Here we look at 11 films with (110) faces that contain arsenic. Their ionisation energy and minimum direct gap were calculated with HSE06@PBE, using GPAW 26.7.0, and are collected in the table. These calculations start from structures that had already been relaxed with PBE.

```
crystal         crystal structure                     film  ionisation energy (eV)  minimum direct gap (eV)
Mg2As2O7(110)                C2/m                    5.2 Å                     9.1                     5.02
AlAs(110)                       –  12 Å, As at the surface                     5.7                     2.28
B3AsP2(110)                     –  10 Å, As at the surface                     5.6                     2.50
MgSnAs2(110)                I-42d                    6.5 Å                     5.5                     1.15
Ga2AsP(110)                Pmc2_1                   10.3 Å                     5.5                     1.94
GaAs(110)             zinc blende                    6.1 Å                     5.4                     1.61
In3AsP2(110)                    –  13 Å, As at the surface                     5.3                     1.45
InAs(110)                       –  13 Å, As at the surface                     5.2                     0.90
Al3SbAs2(110)                   –  12 Å, Sb at the surface                     5.1                     1.64
Ga5Sb3As2(110)                  –  11 Å, As at the surface                     4.9                     0.88
Ga5Sb2As3(110)                  –  10 Å, Sb at the surface                     4.8                     1.18
```

- The largest minimum direct gap in the table is that of Mg2As2O7(110), at 5.02 eV. At the other end stands Ga5Sb3As2(110), with 0.88 eV.
- Crystals with a larger minimum direct gap mostly have a higher ionisation energy as well.
- Check Al3SbAs2(110) and MgSnAs2(110) for yourself. Al3SbAs2(110) has the larger minimum direct gap (1.64 eV, against 1.15 eV for MgSnAs2(110)), yet its ionisation energy (5.1 eV) is lower than that of MgSnAs2(110) (5.5 eV).